### Calculated elastic constant C44, lattice parameter c and transverse speed of sound of crystals of space group I4/m that contain carbon

The following table gives elastic constant C44, lattice parameter c and transverse speed of sound for 8 crystals of space group I4/m that contain carbon. Each value is a calculated one. The method is PET-OMat-S, and the program is UPET 0.3.1.

```
crystal  C44 (GPa)  c (Å)  transverse speed of sound (km/s)
Hf5P4C        57.9   5.14                             2.891
Zr5CN4       120.2   4.62                             4.478
Hf5CN4       125.2   4.55                             3.340
Ta4NbC4      142.0   4.47                             3.533
Nb5CN4        88.7   4.43                             3.852
Nb4C5        121.7   4.42                             4.766
Nb4CN4       105.6   4.28                             3.987
V5CN4        139.1   4.10                             4.868
```

Hf5P4C has the largest lattice parameter c in the table, 5.14 Å. V5CN4 has the smallest, 4.10 Å. In most cases, a larger lattice parameter c comes with a lower transverse speed of sound. Zr5CN4 and Ta4NbC4 break the pattern. The lattice parameter c is 4.62 Å for Zr5CN4 and 4.47 Å for Ta4NbC4. The transverse speed of sound is 4.478 km/s for Zr5CN4 and 3.533 km/s for Ta4NbC4, so that of Zr5CN4 is higher. The lattice parameter c of Nb5CN4 (4.43 Å) is close to that of Nb4C5 (4.42 Å). The transverse speed of sound is not. It is 3.852 km/s for Nb5CN4 and 4.766 km/s for Nb4C5. We can split the table in two. The 5 crystals that contain nitrogen average 4.40 Å in lattice parameter c. The others average 4.68 Å.